**Films that contain silicon: band gap, electron affinity and ionisation energy from calculation**

Using VASP at the r2SCAN level, the band gap, electron affinity and ionisation energy were worked out for 7 films that contain silicon, as the table shows. The atomic positions and cells came from an earlier relaxation with PBEsol.

| crystal | crystal structure | film | band gap (eV) | electron affinity (eV) | ionisation energy (eV) |
|---|---|---|---|---|---|
| SiO2(001) | rutile | 4.0 Å | 2.71 | 4.57 | 7.274 |
| ZrSiO4(110) | F-43m | 5.8 Å | 1.63 | 3.90 | 5.530 |
| SiGeO4(110) | I4_1md | 4.3 Å | 3.68 | 5.41 | 9.094 |
| SrAl2Si2(11-20) | P-3m1 | 12.5 Å | 0.27 | 3.37 | 3.642 |
| Si5C(100) | I-4m2 | 7.1 Å, H-capped | 0.28 | 3.89 | 4.168 |
| CdCu2SiTe4(100) | I-42m | 12.2 Å | 0.69 | 4.69 | 5.386 |
| SiGeSn(100) | C2/m | 12.4 Å, H-capped | 0.69 | 3.84 | 4.527 |

The electron affinity and the ionisation energy tended to go up together in this table. Not every pair followed this tendency. Si5C(100) had the larger electron affinity (3.89 eV against 3.84 eV for SiGeSn(100)), yet its ionisation energy was lower: 4.168 eV against 4.527 eV. At one end of the range was SiGeO4(110), with an electron affinity of 5.41 eV. At the other was SrAl2Si2(11-20), with 3.37 eV. For the 3 crystals that contain oxygen, the average electron affinity was 4.63 eV. The remaining crystals averaged 3.95 eV.